### Point defects in crystals that contain nickel: defect formation energy and density of states near the Fermi level

This table gives calculated defect formation energy and density of states near the Fermi level for 10 point defects in crystals that contain nickel. All values come from PBEsol calculations that we run in GPAW.

```
crystal      crystal structure                                                                   defect  defect formation energy (eV)  DOS within 0.4 eV of the Fermi level (states/eV per atom)
TiBeNi2                 P4/mmm                                      Ni-on-Ti antisite, cell of 32 atoms                        -0.425                                                        0.6
SrTiNi2Sb2                 R3m                        Ni-on-Sb antisite (4-fold site), cell of 24 atoms                         3.030                                                        0.4
Al8NiCuMo2              P4/mmm                     Mo vacancy (next to 8 Al and 2 Ni), cell of 23 atoms                         3.062                                                        0.4
NiSbS                    P2_13                                       Sb-on-S antisite, cell of 24 atoms                         1.169                                                        0.4
Ti2CoNi3Si6               Amm2  Ni-on-Si antisite (next to 2 Co, 2 Ni, 4 Si and 2 Ti), cell of 24 atoms                         1.360                                                        0.5
Mg2GaNi3                  R-3m                                             Mg vacancy, cell of 23 atoms                         2.165                                                        0.6
V13Ni3                  P4/mmm                               Ni vacancy (site 1 of 3), cell of 31 atoms                         2.583                                                        1.2
NiS2                      Pa-3                                              S vacancy, cell of 23 atoms                         0.535                                                        0.7
TlNi2S2                 I4/mmm                                       Ni-on-S antisite, cell of 25 atoms                         2.229                                                        0.9
NiIrAs                  P4/nmm                                      Ir-on-As antisite, cell of 24 atoms                         3.095                                                        0.7
```

For this set of crystals, knowing the density of states near the Fermi level tells us little about the defect formation energy. The defect energies assume neutral defects and atoms exchanged with the pure elements.